This entry collects elastic constant C44, Poisson's ratio and volume per atom for 10 crystals of four elements. The values come from MACE-MPA-0 calculations carried out in MACE.

```
crystal     structure  C44 (GPa)  Poisson's ratio  volume per atom (Å³)
Rb2K2Br2O      I4/mmm        5.2             0.28                 34.44
Ga4BSb2As3        R3m       27.2             0.29                 23.72
YInSeO            R3m       19.7             0.29                 23.46
AlGa3In4P8       P3m1       31.8             0.30                 23.71
Ba2ZnHgO4      P4/mmm       14.5             0.31                 19.40
BaAl2PbO6      P4/mmm       63.9             0.33                 11.84
InNi2AuSb        P3m1       37.5             0.34                 17.47
Sc2AlGaN4         I-4       77.0             0.34                 12.82
BaCaTa2O6      P4/mmm       32.9             0.35                 13.54
ZnAg2SnO4       P-3m1        5.5             0.41                 14.52
```

The highest Poisson's ratio here belongs to ZnAg2SnO4 (0.41), and the lowest to Rb2K2Br2O (0.28). On the whole, the volume per atom tends to be smaller where the Poisson's ratio is higher. ZnAg2SnO4 and BaAl2PbO6 run against this trend. The Poisson's ratio of ZnAg2SnO4 is higher (0.41 versus 0.33), while its volume per atom is larger (14.52 Å³ versus 11.84 Å³).